Computed band gaps for crystals of space group C2/m that contain nitrogen

For 12 crystals of space group C2/m that contain nitrogen I have computed the band gaps with PBE, using FLEUR. The results are collected in the table below. The mean atomic mass in the table is not a result of the calculations. It follows directly from the chemical formula.

```
crystal     mean atomic mass (u)  band gap (eV)
ScAl3Ga2N6                    29          2.790
SiGe4SnN8                     39          1.223
Y2Sc3InN6                     43          0.730
Y2Sc3GaN6                     39          0.481
YSc2AlN4                      33          0.393
Sc4AlN5                       28          0.257
Y2Sc3AlN6                     35          0.242
LaYN2                         64          0.181
Ta3CrMo2N6                    73          0.000
Hf3NbN4                       86          0.000
HfTa2Nb4N7                    72          0.000
Zr2Hf3N5                      79          0.000
```

On the whole, crystals with a larger band gap have a lower mean atomic mass, although there are exceptions. A counterexample: SiGe4SnN8 (band gap 1.223 eV, mean atomic mass 39 u) and Sc4AlN5 (band gap 0.257 eV, mean atomic mass 28 u). The band gap of SiGe4SnN8 is larger, yet its mean atomic mass is higher.